**Point defects in crystals that contain oxygen and their distance to the site's neighbours, change in volume per atom and maximum gap near the Fermi level**

The following table collects calculated values of the distance to the site's neighbours, change in volume per atom and maximum gap near the Fermi level for 9 point defects in crystals that contain oxygen. Each value was obtained with PBEsol, as implemented in Quantum ESPRESSO.

\begin{tabular}{lrrrrr}
\hline
crystal & crystal structure & defect & mean distance to neighbours (Å) & change in volume (\%) & max. gap near the Fermi level (eV) \\
\hline
ZnO & wurtzite & 5.56\% N & 1.926 & -0.091 & 0.6 \\
LiNbO3 & R3c & 25\% Cu & 2.386 & 1.136 & 1.3 \\
CsO & Immm & S-doped, cell of 32 atoms & 1.686 & 3.725 & 1.7 \\
TiO2 & P4\_2/mnm & Cl-doped, cell of 24 atoms & 2.370 & 4.708 & 1.9 \\
MgZnO2 & R-3m & N-doped, cell of 28 atoms & 2.110 & 0.406 & 2.1 \\
K3GaO3 & C2/m & Sr-doped, cell of 28 atoms & 2.613 & 1.961 & 2.5 \\
MgMoO4 & P2/c & Ta-doped, cell of 24 atoms & 1.923 & 1.354 & 2.6 \\
LiAlO2 & P4\_12\_12 & 25\% Cd & 2.333 & 10.008 & 2.7 \\
Li2O & antifluorite & Cd-doped, cell of 48 atoms & 2.289 & 5.853 & 3.2 \\
\hline
\end{tabular}

The change in volume per atom and the maximum gap near the Fermi level tend to increase together. The tendency does not hold for Cl-doped TiO2 and Ta-doped MgMoO4. Of the two, Cl-doped TiO2 has the larger change in volume per atom, at 4.708 % compared with 1.354 %. Its maximum gap near the Fermi level, however, is smaller: 1.9 eV compared with 2.6 eV. The maximum gap near the Fermi level ranges from 0.6 eV for ZnO with 5.56% N to 3.2 eV for Cd-doped Li2O.